Maximum zone-centre phonon frequencies without LO shift of crystals of space group P3m1 from calculation

Using CP2K with LDA, we calculated the maximum zone-centre phonon frequencies without LO shift of 12 crystals of space group P3m1, and the results are collected in the table. Unlike the other columns, the mean atomic mass comes directly from the formula, not from calculation.

| crystal | max. phonon at Γ, no LO shift (cm⁻¹) | mean atomic mass (u) |
|---|---|---|
| InBN2 | 1151.9 | 38 |
| AlIn2AsN2 | 612.2 | 60 |
| Si5Pb | 487.7 | 58 |
| Al2GaP3 | 450.9 | 36 |
| Al3CoCu | 388.0 | 41 |
| Al2GaAs3 | 377.8 | 58 |
| AlCuTe2 | 352.5 | 86 |
| Al2GaSb3 | 330.9 | 81 |
| Zn2TeS | 312.0 | 73 |
| Ga4Te2SeS | 302.6 | 81 |
| HgZnTe2 | 180.8 | 130 |
| HgCdTe2 | 151.5 | 142 |

InBN2 has the highest maximum zone-centre phonon frequency without LO shift in the table, at 1151.9 cm⁻¹, and HgCdTe2 the lowest, at 151.5 cm⁻¹. In general, a higher mean atomic mass goes with a lower maximum zone-centre phonon frequency without LO shift in this table. AlIn2AsN2 and Al3CoCu run against this tendency: AlIn2AsN2 has the higher mean atomic mass of the two (60 u against 41 u), yet its maximum zone-centre phonon frequency without LO shift is higher (612.2 cm⁻¹ against 388.0 cm⁻¹). Along the series Al2GaP3 450.9 cm⁻¹, Al2GaAs3 377.8 cm⁻¹, Al2GaSb3 330.9 cm⁻¹, only one element changes, moving down its group, and the maximum zone-centre phonon frequency without LO shift falls at each step. Mean maximum zone-centre phonon frequency without LO shift: 259.9 cm⁻¹ for the 5 crystals that contain tellurium, 542.8 cm⁻¹ for the others.